**Computed density and mean nearest-neighbour distance of selected crystals of space group I4mm that contain oxygen**

The table below gives the density and mean nearest-neighbour distance of 11 crystals of space group I4mm that contain oxygen, which I calculated with PET-OMat-S in UPET. Note on the table: the mean atomic mass is taken from the formula and is not a calculated quantity.

```
crystal    mean atomic mass (u)  density (g/cm³)  mean nearest-neighbour distance (Å)
TiWO5                        45             4.10                                 1.88
ZrWO5                        51             4.18                                 1.90
TaVO5                        45             4.21                                 1.83
RuWO5                        52             4.94                                 1.88
Sr3TiMoO7                    43             5.22                                 2.14
HfWO5                        63             5.30                                 1.90
BaSrTi2O6                    42             5.35                                 2.08
BaSrRhO4                     56             6.23                                 2.19
SrLaGaO4                     51             6.24                                 2.13
SrZnOsO4                     58             7.23                                 2.01
SmCuBiO4                     70             8.27                                 2.17
```

BaSrRhO4 has the largest mean nearest-neighbour distance in the table, at 2.19 Å, and TaVO5 the smallest, at 1.83 Å. Where the mean nearest-neighbour distance is larger, the density tends to be higher too. Sr3TiMoO7 goes against this. Its mean nearest-neighbour distance is larger than that of SrZnOsO4 (2.14 Å against 2.01 Å), yet its density is lower (5.22 g/cm³ against 7.23 g/cm³).